For 13 single layers, the electron affinity, band gap and ionisation energy were calculated with HSE06 using VASP, and the results are collected in the table below. The crystal structures used in these calculations had previously been relaxed with PBEsol.

<table>
<tr><th>crystal</th><th>electron affinity (eV)</th><th>band gap (eV)</th><th>ionisation energy (eV)</th></tr>
<tr><td>BSb</td><td>4.140</td><td>0.6</td><td>4.71</td></tr>
<tr><td>CdBiSbTe4</td><td>4.233</td><td>1.0</td><td>5.24</td></tr>
<tr><td>Ge2BrN</td><td>4.034</td><td>1.3</td><td>5.29</td></tr>
<tr><td>Zr8Te3Se5S8</td><td>4.831</td><td>0.7</td><td>5.53</td></tr>
<tr><td>SiAs</td><td>3.446</td><td>2.3</td><td>5.71</td></tr>
<tr><td>InSb2Se4Br</td><td>4.241</td><td>1.7</td><td>5.96</td></tr>
<tr><td>Al3BN4</td><td>2.057</td><td>4.1</td><td>6.15</td></tr>
<tr><td>CsF</td><td>0.832</td><td>5.7</td><td>6.49</td></tr>
<tr><td>PtSnS4</td><td>4.578</td><td>2.2</td><td>6.75</td></tr>
<tr><td>NaSbBr4</td><td>4.514</td><td>2.7</td><td>7.23</td></tr>
<tr><td>CdPbBr4</td><td>3.305</td><td>4.0</td><td>7.33</td></tr>
<tr><td>YBrO</td><td>2.001</td><td>6.1</td><td>8.09</td></tr>
<tr><td>LiBr</td><td>1.644</td><td>6.5</td><td>8.18</td></tr>
</table>

A tendency can be observed for the electron affinity to be smaller in crystals whose band gap is larger, though not without exceptions. PtSnS4 departs from this tendency: its band gap is larger than that of BSb (2.2 eV against 0.6 eV), yet its electron affinity is larger (4.578 eV against 4.140 eV). Averaged over the 4 crystals that contain antimony, the electron affinity is 4.282 eV. For the others, the mean is 2.970 eV. The electron affinity ranges from 0.832 eV for CsF to 4.831 eV for Zr8Te3Se5S8.